## Ionisation energy and band gap across films that contain sulfur

We ran LDA calculations in GPAW on 11 films that contain sulfur, and the table shows the resulting ionisation energy and band gap. These calculations start from structures that had already been relaxed with PBE.

| crystal | crystal structure | film | ionisation energy (eV) | band gap (eV) |
|---|---|---|---|---|
| PbS(001) | rock salt | 15.0 Å | 4.69 | 0.716 |
| CdHgSeS(11-20) | R3m | 8.6 Å | 5.90 | 0.901 |
| Cd2HgSeS2(11-20) | P3m1 | 8.5 Å | 5.98 | 1.061 |
| Cd3Te2S(100) | I-4m2 | 6.8 Å | 5.52 | 1.101 |
| ScInS3(010) | Cm | 5.7 Å | 5.94 | 1.111 |
| KSbS2(001) | C2/c | 14.8 Å | 5.01 | 1.309 |
| CdS(11-20) | – | 8 Å, S at the surface | 6.40 | 1.688 |
| ZnBe3TeSe2S(010) | Cm | 3.8 Å | 5.49 | 1.739 |
| ZnS(10-10) | wurtzite | 10.0 Å | 6.29 | 2.073 |
| CdZnS2(11-20) | P3m1 | 4.0 Å | 6.51 | 2.492 |
| Li2SO4(001) | P2_1/c | 8.0 Å | 7.26 | 5.676 |

Li2SO4(001) shows the highest ionisation energy in this set, 7.26 eV, and PbS(001) the lowest, 4.69 eV. On the whole, the ionisation energy follows the band gap: where the band gap is larger, the ionisation energy tends to be higher too. ZnBe3TeSe2S(010) and Cd2HgSeS2(11-20) break the pattern: ZnBe3TeSe2S(010) has the larger band gap of the two (1.739 eV versus 1.061 eV), and still its ionisation energy (5.49 eV) is lower than that of Cd2HgSeS2(11-20) (5.98 eV). The same happens with KSbS2(001) and CdHgSeS(11-20): although the band gap of KSbS2(001) is larger (1.309 eV compared with 0.901 eV), the ionisation energy of KSbS2(001) is lower, at 5.01 eV against 5.90 eV for CdHgSeS(11-20).